In the table below are the band gap, mean nearest-neighbour distance and density of states near the Fermi level of 10 single layers. These values were not taken from elsewhere but calculated by us with r2SCAN+SOC in the unnamed code.

| crystal | band gap (eV) | mean nearest-neighbour distance (Å) | DOS within 0.2 eV of the Fermi level (states/eV per atom) |
|---|---|---|---|
| TaO2 | 0.0 | 2.070 | 0.84 |
| NbWSe4 | 0.0 | 2.549 | 0.48 |
| NbMoS4 | 0.0 | 2.426 | 0.41 |
| NbSnS4 | 0.0 | 2.510 | 0.39 |
| TiTe2 | 0.0 | 2.776 | 0.39 |
| MgSiTe3 | 0.0 | 2.773 | 0.38 |
| MgSiSe3 | 0.0 | 2.519 | 0.32 |
| MgSiS3 | 0.0 | 2.357 | 0.31 |
| ReSeS | 0.0 | 2.425 | 0.29 |
| TiSe2 | 0.0 | 2.555 | 0.18 |

Of all the entries, TiTe2 shows the largest mean nearest-neighbour distance, namely 2.776 Å, and TaO2 the smallest, namely 2.070 Å. Knowing the mean nearest-neighbour distance of a crystal in this table tells us little about its density of states near the Fermi level. The density of states near the Fermi level of NbWSe4 and of TiSe2 differs clearly (0.48 states/eV per atom and 0.18 states/eV per atom) even though their mean nearest-neighbour distance is nearly identical (2.549 Å and 2.555 Å).